Here are 12 crystals of space group P3m1. Their mean nearest-neighbour distance and maximum zone-centre phonon frequency without LO shift were calculated with PBE+D3(BJ) in the unnamed code.

| crystal | mean nearest-neighbour distance (Å) | max. phonon at Γ, no LO shift (cm⁻¹) |
|---|---|---|
| In2SeS | 2.597 | 272.04 |
| Ga2Tl2TeSe3 | 2.641 | 237.14 |
| Zr3TiSe4S4 | 2.564 | 332.98 |
| W2Mo2Se5S3 | 2.478 | 435.53 |
| W4TeSe7 | 2.551 | 303.08 |
| Al2SbAs | 2.514 | 359.71 |
| Ga2Ag2TeSe3 | 2.500 | 254.35 |
| ScInTe3 | 2.803 | 287.90 |
| Ga2Ag2Se3S | 2.500 | 308.70 |
| GaInSeS | 2.508 | 304.50 |
| Ga8Se5S3 | 2.421 | 335.06 |
| Al2Ga2Se3S | 2.425 | 467.53 |

The maximum zone-centre phonon frequency without LO shift and the mean nearest-neighbour distance tend to move in opposite directions: higher maximum zone-centre phonon frequency without LO shift, smaller mean nearest-neighbour distance. One exception is Zr3TiSe4S4. Its maximum zone-centre phonon frequency without LO shift is higher than that of Ga2Ag2TeSe3 (332.98 cm⁻¹ vs 254.35 cm⁻¹), but its mean nearest-neighbour distance is larger (2.564 Å vs 2.500 Å). At 2.803 Å, the mean nearest-neighbour distance of ScInTe3 is the largest here. The mean nearest-neighbour distance of Ga8Se5S3, 2.421 Å, is the smallest.